Mean nearest-neighbour distance and formation energy in crystals of space group P4mm

None of the numbers in this table were measured. They are the mean nearest-neighbour distance and formation energy of 7 crystals of space group P4mm, computed with PET-OMat-S in UPET 0.3.1.

```
crystal,mean nearest-neighbour distance (Å),formation energy (eV/atom)
Mg2Co3Ni3C2,2.0399,-0.1296
Zr4Cr2C3N3,2.1363,-0.8979
TaNbW2CN3,2.1858,-0.4483
MnCo2Pt,2.5215,-0.0634
TiAlNiCu,2.5396,-0.3639
HfTiCu3,2.6336,-0.1330
Ta3Nb4Ru7,2.7152,-0.2399
```

Of all the crystals in the table, MnCo2Pt has the highest formation energy, at -0.0634 eV/atom, and Zr4Cr2C3N3 has the lowest, at -0.8979 eV/atom. Knowing the mean nearest-neighbour distance of a crystal here tells us little about its formation energy.